Using SIESTA 5.4.2 with WC, we calculated the density of states near the Fermi level, density and volume per atom of 10 crystals of space group P4/nmm. Here are the numbers. The mean atomic mass column is derived from the formula alone and is not part of the computed results.

```
crystal    DOS within 0.2 eV of the Fermi level (states/eV per atom)  density (g/cm³)  volume per atom (Å³)  mean atomic mass (u)
LaZn2AlAs                                                       0.32             6.19                  19.9                  74.3
LaZn2InAs                                                       0.35             7.11                  21.5                  91.9
ZrCuSiP                                                         0.17             5.92                  15.0                  53.5
TiAg                                                            0.47             7.77                  16.6                  77.9
LaZn2GaAs                                                       0.28             7.01                  19.6                  82.9
InBi                                                            0.28             8.96                  30.0                 161.9
LaAlGe                                                          0.66             5.86                  22.5                  79.5
LaPt2Si2                                                        0.53            10.70                  18.2                 117.0
CaBe2Ge2                                                        0.16             4.33                  15.6                  40.7
AlAuTeSe                                                        0.26             7.82                  22.8                 107.6
```

Looking at the density, LaPt2Si2 comes out on top with 10.70 g/cm³, and CaBe2Ge2 comes last with 4.33 g/cm³. The density and the mean atomic mass mostly move together here. A crystal with a higher density usually also has a higher mean atomic mass.

The trend does not hold for LaZn2AlAs and LaAlGe. The density is 6.19 g/cm³ for LaZn2AlAs and 5.86 g/cm³ for LaAlGe, while the mean atomic mass is 74.3 u for LaZn2AlAs, which is lower than the 79.5 u of LaAlGe. The lower density of LaAlGe comes from the space its atoms take up. Its volume per atom is 22.5 Å³, against 19.9 Å³ for LaZn2AlAs, which more than offsets the heavier atoms. Likewise, TiAg has a higher density than LaZn2GaAs (7.77 g/cm³ vs. 7.01 g/cm³) but a mean atomic mass that is lower (77.9 u vs. 82.9 u). Although the atoms in LaZn2GaAs are heavier than those in TiAg, LaZn2GaAs is less dense, because each atom occupies more volume: 19.6 Å³ compared with 16.6 Å³. We can follow one group of the periodic table in the series LaZn2AlAs 6.19 g/cm³, LaZn2GaAs 7.01 g/cm³, LaZn2InAs 7.11 g/cm³. With each step down, the density rises.